Computed density of states near the Fermi level, volume per atom and density across crystals that contain ruthenium

The table lists the density of states near the Fermi level, volume per atom and density of 14 crystals that contain ruthenium, calculated with r2SCAN in VASP 6.6.1.

```
crystal     structure  DOS within 0.2 eV of the Fermi level (states/eV per atom)  volume per atom (Å³)  density (g/cm³)
RuPbBi2O6        Pmm2                                                       0.19                16.427             8.31
Ni3RuSi3Ge         R3                                                       0.33                11.898             7.57
Al3Co2Ru       P4/mmm                                                       0.34                11.995             6.92
Al6Cu2Ru       I4/mmm                                                       0.41                16.120             4.46
V2IrRuO6           R3                                                       0.50                10.318             7.90
TiRuCN           P3m1                                                       0.55                10.018             7.25
GaRu2Bi          P2_1                                                       0.62                16.782            11.89
Ir5Ru            C2/m                                                       0.83                14.163            20.75
NiRu3           P-6m2                                                       0.92                12.937            11.61
RuMo             R-3m                                                       0.97                14.645            11.17
NiRu3            Pmm2                                                       0.98                12.895            11.65
AlNiAgRu        F-43m                                                       0.98                13.756             8.89
NiRu        CsCl type                                                       1.07                12.072            10.99
PtRu        CsCl type                                                       1.35                14.787            16.63
```

Across the table, the density spans from 4.46 g/cm³ for Al6Cu2Ru up to 20.75 g/cm³ for Ir5Ru. On the whole, the density of states near the Fermi level and the density rise together, with a higher density of states near the Fermi level mostly matching a higher density.

A departure from this pattern appears for NiRu and Ir5Ru. The density of states near the Fermi level is higher for NiRu (1.07 states/eV per atom) than for Ir5Ru (0.83 states/eV per atom), yet the density is lower for NiRu (10.99 g/cm³) than for Ir5Ru (20.75 g/cm³). The mean density is 6.76 g/cm³ among the 3 crystals that contain aluminium and 11.43 g/cm³ among the others.